### Computed values for elemental crystals: elastic constant C11, bulk modulus and volume per atom

The following table contains the elastic constant C11, bulk modulus and volume per atom of 15 elemental crystals. None of the values are measured. They were obtained from calculations with PET-OMat-S in UPET 0.3.1.

```
crystal  structure  C11 (GPa)  bulk modulus (GPa)  volume per atom (Å³)
Ru             fcc        428               293.1                 13.82
Rh             fcc        389               243.5                 14.04
Ti          P6/mmm        203               106.0                 17.14
Mn             fcc         96                75.3                 11.18
Ge             fcc         98                74.2                 19.32
Bi             fcc         56                48.2                 31.18
Sb            R-3m         80                38.7                 32.02
Er             fcc         52                38.3                 30.41
Mg            R-3m         55                29.7                 22.73
Bi            R-3m         54                27.6                 36.68
Ac             fcc         22                21.1                 45.45
Li             fcc         18                15.3                 20.09
Sr             fcc         14                11.6                 54.86
Na          I4/mmm          9                 7.9                 36.93
Rb             fcc          5                 3.2                 91.39
```

Crystals with a higher bulk modulus tend to have a higher elastic constant C11 as well, although the relation is not strict. The comparison of Mn with Ge runs against this pattern. Although Mn has a higher bulk modulus (75.3 GPa versus 74.2 GPa), its elastic constant C11 of 96 GPa is lower than that of Ge (98 GPa). The highest bulk modulus in the table belongs to Ru (293.1 GPa), while Rb has the lowest (3.2 GPa).